Exercise on crystals that contain cobalt: maximum zone-centre phonon frequency without LO shift, elastic constant C13 and elastic constant C12

The table below lists the maximum zone-centre phonon frequency without LO shift, elastic constant C13 and elastic constant C12 of 10 crystals that contain cobalt, all calculated with PBEsol in VASP.

| crystal | structure | max. phonon at Γ, no LO shift (cm⁻¹) | C13 (GPa) | C12 (GPa) |
|---|---|---|---|---|
| Sc2GaCo | P4/mmm | 278.50 | 82.8 | 69 |
| AlCo2Ge2 | P-3m1 | 360.31 | 102.5 | 92 |
| Ta2Al3Co | R-3m | 552.22 | 114.0 | 95 |
| CdCoNiGe | P4mm | 249.10 | 117.7 | 128 |
| Co2Ir | CdI2 type | 297.92 | 126.1 | 189 |
| Co2NiMo2Si4 | P3m1 | 372.46 | 149.7 | 179 |
| CoPt | WC type | 257.75 | 163.8 | 186 |
| V2MnCo | P4/mmm | 337.60 | 173.3 | 152 |
| CoNiPd | I4mm | 267.58 | 177.5 | 102 |
| NbCo2Rh | P4/mmm | 252.48 | 189.8 | 207 |

The elastic constant C12 is highest for NbCo2Rh, at 207 GPa, and lowest for Sc2GaCo, at 69 GPa. Compare the elastic constant C12 with the elastic constant C13: where one is higher, the other is usually higher too. Co2Ir and CoNiPd go against this. The elastic constant C12 is higher for Co2Ir (189 GPa) than for CoNiPd (102 GPa), whereas the elastic constant C13 of Co2Ir, 126.1 GPa, is lower than that of CoNiPd, 177.5 GPa.